## Calculated band gap, density and mean nearest-neighbour distance of crystals of space group Cm

Unnamed-code calculations with r2SCAN provided the band gap, density and mean nearest-neighbour distance of the 12 crystals of space group Cm in the table. The mean atomic mass given in the table derives from the formula alone.

| crystal | band gap (eV) | density (g/cm³) | mean nearest-neighbour distance (Å) | mean atomic mass (u) |
|---|---|---|---|---|
| MgCdS2 | 2.60 | 3.5 | 2.4720 | 50.21 |
| GaAl3N4 | 4.10 | 4.0 | 1.8945 | 25.84 |
| Al3GaO6 | 4.76 | 4.2 | 1.7939 | 24.67 |
| In5BP6 | 0.91 | 4.7 | 2.3103 | 64.23 |
| Cd5Se2S3 | 1.26 | 5.1 | 2.5665 | 81.62 |
| In4Te5S | 0.95 | 5.2 | 2.6791 | 112.93 |
| Zn3Al2SnO8 | 2.35 | 5.5 | 1.9224 | 35.49 |
| Ga5InN6 | 1.62 | 6.3 | 1.9557 | 45.62 |
| CaCuAuSn2 | 0.00 | 7.8 | 2.7469 | 107.60 |
| NbVRu2N4 | 0.00 | 8.4 | 2.0515 | 50.25 |
| Ta3Nb4VC6N2 | 0.00 | 10.0 | 2.1911 | 66.59 |
| TaW2CN2 | 0.00 | 15.6 | 2.1841 | 98.11 |

The density tends to fall as the band gap rises across the table. Contrary to this tendency, the density of Zn3Al2SnO8 (5.5 g/cm³) is higher than that of In5BP6 (4.7 g/cm³), even though the band gap of Zn3Al2SnO8 (2.35 eV) is larger than that of In5BP6 (0.91 eV).